Table of formation energy and minimum direct gap for crystals of space group Cm

The table lists the formation energy and minimum direct gap of 18 crystals of space group Cm, calculated with PBEsol in VASP 6.6.1. The mean atomic mass is not a calculated result but follows from the chemical formula.

```
crystal,formation energy (eV/atom),minimum direct gap (eV),mean atomic mass (u)
ZrHfO4,-3.5354,4.7,56
Mg2TiSiO6,-2.9127,3.8,22
Na3TaNb2O9,-2.6311,2.5,39
ZrWMoO8,-2.4687,2.8,45
ZrGe3O8,-2.1066,2.9,36
MgVAsO6,-2.0471,2.2,27
Mg3SeS2,-1.3479,2.9,36
TaNb3N4,-1.3463,0.6,64
Y3AlGa2N6,-1.1304,1.9,43
AlInS3,-0.7862,1.8,48
AlB3PN3,-0.7054,0.9,17
Y2AlIn3N6,-0.6880,0.6,53
Mg3Cd4Te6Se,-0.5951,1.2,98
ZnPbS2,-0.4675,1.5,84
Al5GaSb2P4,-0.3425,0.6,48
Ag2HgSiTe3O,-0.3102,0.4,105
Al4In2Sb3As3,-0.1984,0.3,77
Ge5Te4S,-0.1187,0.4,91
```

Of all entries, ZrHfO4 has the largest minimum direct gap, at 4.7 eV, and Al4In2Sb3As3 the smallest minimum direct gap, at 0.3 eV. Across the table, a larger minimum direct gap generally occurs with a lower formation energy.

The trend does not hold for ZnPbS2 and TaNb3N4, among others: ZnPbS2 has the larger minimum direct gap of the two (1.5 eV against 0.6 eV) but a higher formation energy (-0.4675 eV/atom against -1.3463 eV/atom). Averaged over the 3 crystals that contain zirconium, the minimum direct gap is 3.5 eV, against 1.4 eV for the rest.